Calculated with PBE in FLEUR, the minimum direct gaps of 8 crystals that contain tellurium are collected in the table below. Before these calculations, all structures were relaxed with PBEsol. Mean atomic masses in the table follow directly from the formulas and are not results of the calculations.

```
crystal   structure  minimum direct gap (eV)  mean atomic mass (u)
Rb2TeBr6      Fm-3m                    2.175                    86
MgCdTe2       I-42d                    1.609                    98
LaCuTeO      P4/nmm                    1.113                    87
Pb2TeS          R3m                    1.267                   144
MgTe         P6_422                    1.764                    76
HgTe         P3_121                    0.559                   164
HgTe         P3_221                    0.584                   164
SnPbTe2        R-3m                    0.295                   145
```

Where the minimum direct gap is larger, the mean atomic mass is usually lower. The tendency does not hold for HgTe (P3_221) and SnPbTe2. Of the two, HgTe (P3_221) has the larger minimum direct gap (0.584 eV against 0.295 eV), while its mean atomic mass is higher: 164 u against 145 u. Among these crystals, Rb2TeBr6 has the largest minimum direct gap, at 2.175 eV, while SnPbTe2 has the smallest, at 0.295 eV.